Crystals that contain tin compared by effective electron mass, minimum direct gap and effective hole mass

Calculations with LDA, run in GPAW, supplied the effective electron mass, minimum direct gap and effective hole mass of the 9 crystals that contain tin collected in the table below. The geometry of each crystal came from an earlier relaxation with PBE, a method other than the one used for the values here.

```
crystal     structure  electron mass (mₑ)  minimum direct gap (eV)  hole mass (mₑ)
MgSnP2          I-42d               0.103                    0.985             0.2
Ba2SrSn3O9      P-3m1               0.133                    0.626             1.0
ZnSnO3            R32               0.167                    1.039             1.7
SiGeSn2O8        Cmmm               0.206                    1.007             1.4
GeSnO3           Amm2               0.357                    2.018             1.7
Zr2SnPbO6        Pmm2               0.363                    1.845             0.6
HfSi2SnO8       I-4m2               0.418                    2.485             2.3
Si4SnC5          P3m1               0.422                    2.510             0.6
SnSiO4             C2               0.623                    2.325             2.0
```

The largest minimum direct gap in the table belongs to Si4SnC5, at 2.510 eV, while Ba2SrSn3O9 sits at the other end with 0.626 eV. There is a general trend linking the two properties. Crystals whose effective electron mass is larger mostly have a minimum direct gap that is larger too. Not every crystal follows suit. Although Ba2SrSn3O9 exceeds MgSnP2 in effective electron mass, with 0.133 mₑ against 0.103 mₑ, its minimum direct gap of 0.626 eV is smaller than that of MgSnP2, which is 0.985 eV. Taken as a group, the 4 crystals that contain silicon reach an average minimum direct gap of 2.082 eV, whereas the rest average 1.303 eV.